### Crystals that contain iodine and their calculated density and effective electron mass

The following table holds 15 crystals that contain iodine. For each of them the density and effective electron mass were calculated with PBE+D3(BJ), and the program used was GPAW.

```
crystal  structure  density (g/cm³)  electron mass (mₑ)
Cs2RbI3     I4/mmm             3.70                 0.3
YTaIBr7         P1             4.72                 1.5
Zn2PI         P3m1             4.76                 0.2
HfI2F2        Cmmm             4.98                 1.2
SbI3           R-3             5.17                 0.5
CdGeI4          Pm             5.43                 0.6
HfSnI8          P2             5.45                 1.1
CdHgI4       P-4m2             5.63                 0.2
ZnHgI4       P-4m2             5.65                 0.2
Bi2I5Br         Cm             5.68                 0.4
ZnPbI4        P3m1             6.00                 0.5
CdPb2I6       P3m1             6.03                 0.6
CuI         P4/nmm             6.22                 0.2
HgPb2I6       P3m1             6.40                 0.8
AuI       P4_2/ncm             8.50                 0.5
```

Take YTaIBr7 and Zn2PI: their densities (4.72 g/cm³ and 4.76 g/cm³) are close, while their effective electron masses (1.5 mₑ and 0.2 mₑ) are clearly apart. The density and the effective electron mass do not appear to be related in any clear way here. Splitting the table in two, we find a mean effective electron mass of 0.3 mₑ for the 3 crystals that contain zinc and of 0.7 mₑ for the rest.